**Calculated lattice parameter a and density of crystals of space group P-43m that contain tantalum**

The lattice parameter a and density of 7 crystals of space group P-43m that contain tantalum were computed with PBE. VASP was used for all runs, and the table shows the results.

| crystal | a (Å) | density (g/cm³) |
|---|---|---|
| Ta4N | 4.4090 | 14.3 |
| Ti4Ta | 4.5996 | 6.4 |
| Ta4O | 4.3944 | 14.5 |
| Sc4Ta | 5.0206 | 4.7 |
| TaAl5 | 5.8594 | 2.6 |
| Ta3N4 | 4.6909 | 9.6 |
| ZrTa3N4 | 5.1679 | 8.3 |

The lattice parameter a is largest for TaAl5 (5.8594 Å) and smallest for Ta4O (4.3944 Å). Crystals with a larger lattice parameter a mostly have a lower density. Ta3N4 and Ti4Ta break the tendency. With 4.6909 Å, Ta3N4 has a larger lattice parameter a than Ti4Ta, which has 4.5996 Å. Yet the density of Ta3N4, 9.6 g/cm³, is higher than that of Ti4Ta, 6.4 g/cm³.

With PBE, volumes tend to be slightly too large. This makes the densities slightly too low.